Crystals that contain lead: longitudinal speed of sound, density of states near the Fermi level and entropy at 298 K

The 6 crystals that contain lead in this table are compared by longitudinal speed of sound, density of states near the Fermi level and entropy at 298 K. The calculations used PBEsol and were run in Quantum ESPRESSO 7.5.

\begin{tabular}{lrrrr}
\hline
crystal & structure & longitudinal speed of sound (km/s) & DOS within 0.2 eV of the Fermi level (states/eV per atom) & entropy at 298 K (J/(K·mol of atoms)) \\
\hline
YAuPb & half-Heusler & 3.506 & 0.08 & 43.8 \\
Mg2Pb & antifluorite & 3.595 & 0.10 & 38.1 \\
YCu2Pb & Heusler & 3.654 & 0.32 & 44.1 \\
LiPb & CsCl type & 2.596 & 0.34 & 41.4 \\
CaPb3 & Cu3Au type & 2.688 & 0.37 & 52.2 \\
YZnPb & half-Heusler & 3.115 & 0.60 & 46.0 \\
\hline
\end{tabular}

Sorted by density of states near the Fermi level, the crystals fall roughly into the same order by entropy at 298 K. A higher density of states near the Fermi level usually comes with a higher entropy at 298 K. The tendency does not hold for Mg2Pb and YAuPb. The density of states near the Fermi level of Mg2Pb, 0.10 states/eV per atom, is higher than that of YAuPb, 0.08 states/eV per atom, but its entropy at 298 K, 38.1 J/(K·mol of atoms), is lower than the 43.8 J/(K·mol of atoms) of YAuPb. YZnPb has the highest density of states near the Fermi level in the table (0.60 states/eV per atom). The lowest density of states near the Fermi level is found for YAuPb (0.08 states/eV per atom).